**Maximum gap near the Fermi level and maximum atomic spin moment of point defects in crystals that contain chlorine**

This table gives maximum gap near the Fermi level and maximum atomic spin moment for 6 point defects in crystals that contain chlorine. They were computed in VASP at the MS2 level. Geometries were taken from a prior relaxation with PBEsol.

| crystal | crystal structure | defect | max. gap near the Fermi level (eV) | max. spin moment of an atom (μB) |
|---|---|---|---|---|
| Rb2CdCl4 | I4/mmm | Cd vacancy, cell of 34 atoms | 3.9 | 0.22 |
| CaH2CClO3 | C2/m | Li interstitial, cell of 33 atoms | 3.2 | 0.17 |
| LaB2ClO4 | P-1 | N-doped, cell of 32 atoms | 3.1 | 0.57 |
| Cs6BrCl5 | Cmmm | 20% Se | 2.9 | 0.55 |
| LiBiCl6 | R-3 | Zn-doped, cell of 32 atoms | 2.9 | 0.04 |
| CsICl2 | R-3m | Te-doped, cell of 32 atoms | 1.6 | 0.41 |

Within this table, the maximum gap near the Fermi level does not follow the maximum atomic spin moment in any clear way. At 3.9 eV, the maximum gap near the Fermi level of the Cd vacancy in Rb2CdCl4 is the largest in the table. The smallest is that of Te-doped CsICl2, at 1.6 eV.